**Minimum direct gaps of crystals that contain oxygen**

For this exercise I calculated the minimum direct gaps of 8 crystals that contain oxygen with r2SCAN+rVV10, running VASP 6.6.1, and collected the results in the table below. Before these calculations, I relaxed the crystal structures with a different method, r2SCAN. The formula alone fixes the mean atomic mass, so this column does not depend on the calculations.

```json
[
  {"crystal": "TiGeO4 (Cmmm)", "mean atomic mass (u)": 30.7, "minimum direct gap (eV)": 1.7},
  {"crystal": "TiO2 (rutile)", "mean atomic mass (u)": 26.6, "minimum direct gap (eV)": 2.2},
  {"crystal": "Na3SbO4 (P-43n)", "mean atomic mass (u)": 31.8, "minimum direct gap (eV)": 2.9},
  {"crystal": "Sr2TiSnO6 (I4/m)", "mean atomic mass (u)": 43.8, "minimum direct gap (eV)": 3.6},
  {"crystal": "La2LuAl3O9 (Cmmm)", "mean atomic mass (u)": 45.2, "minimum direct gap (eV)": 4.1},
  {"crystal": "Ba4Ta2O9 (P6_3/m)", "mean atomic mass (u)": 70.3, "minimum direct gap (eV)": 4.5},
  {"crystal": "Sr2ZrSnO6 (I4/m)", "mean atomic mass (u)": 48.1, "minimum direct gap (eV)": 4.8},
  {"crystal": "Sr2HfSnO6 (I4/m)", "mean atomic mass (u)": 56.8, "minimum direct gap (eV)": 4.9}
]
```

I see a tendency for mean atomic mass and minimum direct gap to go up together, with some exceptions. There are exceptions, such as TiGeO4 and TiO2: TiGeO4 has the higher mean atomic mass (30.7 u against 26.6 u), yet its minimum direct gap is smaller (1.7 eV against 2.2 eV). Of all entries, Sr2HfSnO6 has the largest minimum direct gap, at 4.9 eV, and TiGeO4 the smallest, at 1.7 eV. The 3 crystals that contain titanium have a mean minimum direct gap of 2.5 eV. For the others the mean is 4.2 eV. Calculations of this kind do not tell us whether all of these crystals can be made, and some of them exist only on paper.